Below are calculated values of the maximum atomic spin moment and volume per atom for 11 crystals of four elements. The method throughout was PBE+U, run in VASP 6.6.1.

```
crystal,max. spin moment of an atom (μB),volume per atom (Å³)
CsMnFeO4 (Cm),4.2,19.87
Sr4NiCuO6 (Cmcm),1.4,15.11
BaLaCoO4 (Aea2),2.9,14.74
Mn2TlAgO4 (P6_3/mmc),4.0,14.09
CrAgOF3 (P2_1),2.7,13.23
Ba3CaV4O12 (Pmmm),1.2,12.38
Li3Cr2AgF12 (P-3),2.1,12.22
ZrZnNiO4 (C2),1.8,12.18
TaMn3B4O12 (R32),4.4,10.50
MgCr3Ni4O12 (Im-3),3.0,9.80
Li4TiCr3O8 (C2/m),3.0,9.25
```

For maximum atomic spin moment, the extremes are TaMn3B4O12 at 4.4 μB and Ba3CaV4O12 at 1.2 μB, the former being the largest and the latter the smallest in the set. Volume per atom and maximum atomic spin moment do not appear to be connected in any clear way across these crystals. The 3 crystals that contain manganese have a mean maximum atomic spin moment of 4.2 μB, against 2.3 μB for the others.